### Bulk modulus and effective hole mass across crystals that contain scandium

The numbers below are calculated, not measured. They give bulk modulus and effective hole mass for 13 crystals that contain scandium, from LDA runs in GPAW.

| crystal | structure | bulk modulus (GPa) | hole mass (mₑ) |
|---|---|---|---|
| ScInN2 | R-3m | 211.5 | 0.4 |
| ScAlSe3 | P3m1 | 40.8 | 0.4 |
| Sc2SeO2 | I-4m2 | 131.9 | 1.3 |
| YScTa2O8 | P2 | 85.9 | 1.8 |
| KScTi2O6 | Fm-3m | 209.5 | 1.0 |
| ScPtSb | half-Heusler | 133.2 | 0.2 |
| LaScAlBiO6 | R3 | 159.2 | 3.3 |
| ScAlBi2O6 | R3 | 133.7 | 1.7 |
| Sc2Se3 | P-3m1 | 36.5 | 0.6 |
| ScTaO4 | I-4m2 | 188.4 | 1.6 |
| ScPdSb | half-Heusler | 120.4 | 0.3 |
| RbScSe2 | R-3m | 48.5 | 0.3 |
| ScAlGaN3 | P3m1 | 255.5 | 0.7 |

Sc2Se3 has the lowest bulk modulus here, 36.5 GPa. At the other end is ScAlGaN3, with 255.5 GPa. There is no clear trend between bulk modulus and effective hole mass in these crystals. For ScAlBi2O6 the bulk modulus is 133.7 GPa, for ScPtSb it is 133.2 GPa, so nearly the same. The effective hole mass is 1.7 mₑ for ScAlBi2O6 but 0.2 mₑ for ScPtSb. The 4 crystals that contain selenium have a mean bulk modulus of 64.4 GPa. The others average 166.4 GPa.